## Survey of maximum atomic spin moment and formation energy in crystals that contain tantalum

This table brings together the maximum atomic spin moment and formation energy of 9 crystals that contain tantalum. The numbers come from calculations with PBE in VASP 6.6.1. Mean atomic masses are included for reference. They come from the formulas, not from the calculations.

| crystal | max. spin moment of an atom (μB) | mean atomic mass (u) | formation energy (eV/atom) |
|---|---|---|---|
| TiTaV2O8 (Pm) | 1.5 | 38.2 | -2.66 |
| TaNbV2O8 (C2/m) | 1.7 | 42.0 | -2.55 |
| TaV3O8 (Cmmm) | 1.4 | 38.5 | -2.51 |
| GdTaP2Cl2 (R-3m) | 6.7 | 78.5 | -0.60 |
| Ta6Ni16Ge7 (Fm-3m) | 0.0 | 87.4 | -0.37 |
| Ta3Ni2Ir (Pmma) | 0.0 | 142.1 | -0.31 |
| Ta4Nb2Ni7 (R-3m) | 0.0 | 101.6 | -0.26 |
| Ta4Mn2B (Fd-3m) | 0.6 | 120.6 | -0.23 |
| TaCo2As12 (C2/c) | 0.0 | 79.9 | -0.17 |

- Averaged over the 3 crystals that contain nickel, the maximum atomic spin moment is 0.0 μB. For the others it is 2.0 μB.
- The formation energy and the maximum atomic spin moment pull in opposite directions. A higher formation energy usually means a smaller maximum atomic spin moment.
- Not every crystal fits, though. Ta4Mn2B has a formation energy of -0.23 eV/atom against -0.37 eV/atom for Ta6Ni16Ge7, but its maximum atomic spin moment, at 0.6 μB, is larger than the 0.0 μB of Ta6Ni16Ge7.